Results for band gaps of crystals that contain sulfur

This table contains 17 crystals that contain sulfur. Their band gaps were computed in GPAW with PBE. Before the values were calculated, the structures were relaxed with PBEsol. The mean atomic mass is included for reference and follows from the formula rather than from the calculations.

```
crystal                   mean atomic mass (u)  band gap (eV)
Ge5SnS6 (Pm)                             56.19           0.15
VGaS4 (Cmcm)                             41.48           0.44
MnCoCS (Pmn2_1)                          39.49           0.00
YTiS3 (cubic perovskite)                 46.59           0.00
HgSnS2 (R-3m)                            95.86           0.00
CsY2CuS4 (Cmcm)                          62.81           1.00
FeS2 (Pnnm)                              39.99           0.98
In2S3 (P6_1)                             65.16           1.76
Mg2SeS (P-4m2)                           39.91           2.86
Fe2SbAsS2 (P-1)                          62.08           0.59
KGaTeS (R3m)                             67.12           0.73
Ag3PS4 (Pmn2_1)                          60.35           1.10
Pb3TeSeS (I4mm)                         143.37           0.27
GaCo3SnS2 (R-3m)                         61.34           0.00
CdSnS2 (P-6m2)                           73.81           0.00
CdPbS2O6 (Pm)                            47.97           2.58
Pb3SeS2 (Immm)                          127.45           0.21
```

The mean atomic mass does not follow the band gap in any clear way here. Among the crystals, 4 contain tin. Their mean band gap is 0.04 eV, against 0.96 eV for the remainder.